### Computed density of states near the Fermi level and work function for films with (010) faces

For 7 films with (010) faces, the table gives the density of states near the Fermi level and work function as calculated with WC in SIESTA 5.4.2. The structures had been relaxed with PBEsol before these calculations.

```json
[
  {"crystal": "Nb2AsP(010)", "crystal structure": "Imm2", "film": "6.8 Å", "DOS within 0.2 eV of the Fermi level (states/eV per atom)": 0.648, "work function (eV)": 4.46},
  {"crystal": "TiAl5AgW2(010)", "crystal structure": "Fmm2", "film": "6.7 Å", "DOS within 0.2 eV of the Fermi level (states/eV per atom)": 0.834, "work function (eV)": 4.26},
  {"crystal": "Al3Ni(010)", "crystal structure": "C2/m", "film": "4.2 Å", "DOS within 0.2 eV of the Fermi level (states/eV per atom)": 0.489, "work function (eV)": 4.22},
  {"crystal": "InSn(010)", "crystal structure": "C2/m", "film": "10.2 Å", "DOS within 0.2 eV of the Fermi level (states/eV per atom)": 0.508, "work function (eV)": 3.87},
  {"crystal": "Hf2Ta3C5(010)", "crystal structure": "Immm", "film": "9.0 Å", "DOS within 0.2 eV of the Fermi level (states/eV per atom)": 0.213, "work function (eV)": 3.43},
  {"crystal": "TiSi(010)", "crystal structure": "Cmmm", "film": "16.4 Å", "DOS within 0.2 eV of the Fermi level (states/eV per atom)": 0.639, "work function (eV)": 3.38},
  {"crystal": "TaVH(010)", "crystal structure": "Cm", "film": "8.0 Å", "DOS within 0.2 eV of the Fermi level (states/eV per atom)": 0.820, "work function (eV)": 3.23}
]
```

TiAl5AgW2(010) has the highest density of states near the Fermi level in the table (0.834 states/eV per atom), and Hf2Ta3C5(010) has the lowest density of states near the Fermi level (0.213 states/eV per atom). Across the table, the work function gives no clear indication of the density of states near the Fermi level. Nearly equal work function does not imply similar density of states near the Fermi level: TiAl5AgW2(010) and Al3Ni(010) have 4.26 eV and 4.22 eV, but 0.834 states/eV per atom and 0.489 states/eV per atom.